Crystals of three elements: Fermi velocity and density of states near the Fermi level

This table covers 20 crystals of three elements. Its columns give the Fermi velocity and density of states near the Fermi level, computed with LDA using FLEUR MaX-R8.1. All structures had already been relaxed with PBE. The values here were calculated on those structures. The mean atomic mass is the exception among the columns. It follows from the formula alone.

| crystal | mean atomic mass (u) | mean Fermi velocity (×10⁵ m/s) | DOS within 0.2 eV of the Fermi level (states/eV per atom) |
|---|---|---|---|
| Fe2CoPd (P-6m2) | 69 | 2.275 | 1.258 |
| BaTiN2 (P-6m2) | 53 | 2.320 | 0.784 |
| LiSc2Pt (Heusler) | 73 | 2.371 | 0.728 |
| TiMnCo2 (Heusler) | 55 | 2.554 | 0.553 |
| CoPdGe (P3m1) | 79 | 2.696 | 0.944 |
| ScHF (half-Heusler) | 22 | 2.865 | 0.617 |
| CoNi2Pd (P4/mmm) | 71 | 2.922 | 1.166 |
| ZrRu2Mo (P4/mmm) | 97 | 3.065 | 1.245 |
| MnCd2Rh (Heusler) | 96 | 4.297 | 0.642 |
| TaVN (P3m1) | 82 | 4.598 | 0.485 |
| TaVC2 (P4/mmm) | 64 | 5.119 | 0.511 |
| WMoN2 (P4/mmm) | 77 | 5.264 | 0.764 |
| MnCuSe2 (R-3m) | 69 | 5.525 | 0.344 |
| Sc2PdPt (Heusler) | 98 | 5.614 | 0.688 |
| TiWN2 (P4/mmm) | 65 | 6.329 | 0.558 |
| ZrHfB2 (P4/mmm) | 73 | 6.458 | 0.571 |
| InCuTe2 (P4/mmm) | 108 | 6.900 | 0.516 |
| HfTiN2 (P4/mmm) | 64 | 7.410 | 0.409 |
| Ru2SiGe (P4/mmm) | 76 | 8.169 | 0.172 |
| TlCdAg2 (Pmm2) | 133 | 9.914 | 0.307 |

Put the density of states near the Fermi level next to the Fermi velocity. Where the density of states near the Fermi level is higher, the Fermi velocity is mostly lower. WMoN2 and TiMnCo2 break the pattern. The density of states near the Fermi level of WMoN2 is higher: 0.764 states/eV per atom against 0.553 states/eV per atom. But its Fermi velocity is higher: 5.264 ×10⁵ m/s against 2.554 ×10⁵ m/s. In the table, TlCdAg2 has the highest Fermi velocity. That value is 9.914 ×10⁵ m/s. At the other end sits Fe2CoPd, with 2.275 ×10⁵ m/s. Take the 4 crystals that contain cobalt as one group. Their Fermi velocity averages 2.612 ×10⁵ m/s. Everything else averages 5.389 ×10⁵ m/s. Compare TiMnCo2 and TiWN2. Their density of states near the Fermi level is nearly the same, 0.553 states/eV per atom and 0.558 states/eV per atom. Their Fermi velocity is clearly different, 2.554 ×10⁵ m/s and 6.329 ×10⁵ m/s.